Crystals that contain magnesium, minimum direct gaps

Computed with r2SCAN0 (VASP): minimum direct gaps for 17 crystals that contain magnesium. Relaxation was done separately, with PBEsol. The mean atomic mass is not a computed result, it follows from the formula.

| crystal | structure | minimum direct gap (eV) | mean atomic mass (u) |
|---|---|---|---|
| SrMg2Bi2 | P-3m1 | 2.16 | 110.84 |
| CaMg2Bi2 | P-3m1 | 2.09 | 101.33 |
| SrMg2Sb2 | P-3m1 | 3.23 | 75.95 |
| MgTiSe3 | R-3 | 2.32 | 61.82 |
| KMgSb | P4/nmm | 2.96 | 61.72 |
| RbYMg4As4 | P2/m | 2.44 | 57.13 |
| RbMg4ScAs4 | P2/m | 2.15 | 52.73 |
| KMgAs | P4/nmm | 3.07 | 46.11 |
| MgWO4 | Cmcm | 7.25 | 45.36 |
| MgSnO2 | P2_1/m | 4.04 | 43.75 |
| Mg4Ta2O9 | P-3c1 | 7.02 | 40.21 |
| MgSnO3 | cubic perovskite | 4.93 | 38.20 |
| KMgP | P4/nmm | 3.68 | 31.46 |
| MgSeO4 | Cmcm | 6.30 | 27.88 |
| Mg3P2 | P-3m1 | 3.69 | 26.97 |
| MgTiO3 | R-3 | 6.44 | 24.03 |
| CaMg3H8 | Immm | 5.65 | 10.09 |

MgWO4 has the largest minimum direct gap (7.25 eV), CaMg2Bi2 the smallest (2.09 eV). The mean atomic mass and the minimum direct gap tend to move in opposite directions: higher mean atomic mass, smaller minimum direct gap. MgWO4 breaks the pattern relative to Mg3P2, with a higher mean atomic mass (45.36 u vs 26.97 u) but a larger minimum direct gap (7.25 eV vs 3.69 eV). The minimum direct gap drops steadily down the group: KMgP 3.68 eV, KMgAs 3.07 eV, KMgSb 2.96 eV. The 6 crystals that contain oxygen have a mean minimum direct gap of 6.00 eV, the others 3.04 eV.